## Crystals of space group Pmn2_1 and their transverse speed of sound, formation energy and longitudinal speed of sound

This table gives transverse speed of sound, formation energy and longitudinal speed of sound for 8 crystals of space group Pmn2_1. The values are not measured. They were calculated with PBEsol, using Quantum ESPRESSO 7.5. The column with the mean atomic mass was not calculated. It is obtained from the formula of each crystal.

| crystal | transverse speed of sound (km/s) | formation energy (eV/atom) | longitudinal speed of sound (km/s) | mean atomic mass (u) |
|---|---|---|---|---|
| GaInS2 | 2.3 | −0.5660 | 3.8 | 62.17 |
| InHO2 | 3.3 | −1.5057 | 6.0 | 36.96 |
| FeSeS | 4.3 | −0.5723 | 6.9 | 55.63 |
| NiPdSi2 | 3.2 | −0.5497 | 6.2 | 55.32 |
| Al2AsP | 3.7 | −0.5031 | 6.6 | 39.96 |
| Al2PN | 4.3 | −0.7915 | 8.2 | 24.74 |
| AlInAs2 | 2.6 | −0.3065 | 4.7 | 72.91 |
| B2PN | 8.0 | −0.4153 | 12.4 | 16.65 |

Among these crystals, the longitudinal speed of sound ranges from 3.8 km/s for GaInS2 to 12.4 km/s for B2PN. In general, the transverse speed of sound is higher where the longitudinal speed of sound is higher, although there are exceptions. Compare NiPdSi2 and InHO2. NiPdSi2 has the higher longitudinal speed of sound, 6.2 km/s against 6.0 km/s. Its transverse speed of sound, however, is lower: 3.2 km/s against 3.3 km/s. If we take the 3 crystals that contain phosphorus, their average longitudinal speed of sound is 9.1 km/s. The remaining crystals average 5.5 km/s.